## Calculated ionisation energy, electron affinity and minimum direct gap for films that contain tellurium

All values of ionisation energy, electron affinity and minimum direct gap in this table come from HSE03 calculations performed with VASP 6.6.1 on 10 films that contain tellurium. The geometries used here come from an earlier relaxation with r2SCAN.

```
crystal            crystal structure    film  ionisation energy (eV)  electron affinity (eV)  minimum direct gap (eV)
Cd5Te4Se(100)                  I-4m2   4.5 Å                   5.774                   3.419                    2.355
YbTe(001)                  rock salt  12.5 Å                   5.120                   3.016                    2.103
Cd2HgTeS2(11-20)                P3m1   6.4 Å                   5.844                   3.892                    1.952
SnPb4TeS4(11-20)                 R3m   4.2 Å                   4.813                   3.065                    1.772
Hg2TeSe(11-20)                   R3m   4.6 Å                   5.543                   3.822                    1.720
ScCuTe2(11-20)                  P3m1   8.5 Å                   5.302                   3.702                    1.685
SnPb4Te3S2(11-20)               R-3m   4.4 Å                   5.013                   3.369                    1.678
ZnHgTeSe(11-20)                 P3m1  10.8 Å                   5.729                   4.312                    1.417
GaCuTe2(110)                   I-42d   6.4 Å                   5.387                   4.497                    1.204
Ge4SnTe4Se(11-20)                R3m   6.3 Å                   5.165                   4.258                    1.044
```

In most cases, a larger electron affinity goes together with a smaller minimum direct gap. One deviation concerns Cd2HgTeS2(11-20) and SnPb4Te3S2(11-20), where the electron affinity is larger for Cd2HgTeS2(11-20) (3.892 eV, compared with 3.369 eV for SnPb4Te3S2(11-20)) but the minimum direct gap of Cd2HgTeS2(11-20) (1.952 eV) is larger than that of SnPb4Te3S2(11-20) (1.678 eV). With 4.497 eV, GaCuTe2(110) shows the largest electron affinity in the table, while the smallest electron affinity, 3.016 eV, belongs to YbTe(001). For Cd5Te4Se(100) and SnPb4Te3S2(11-20), the electron affinity is nearly identical (3.419 eV and 3.369 eV), whereas the minimum direct gap differs markedly (2.355 eV and 1.678 eV).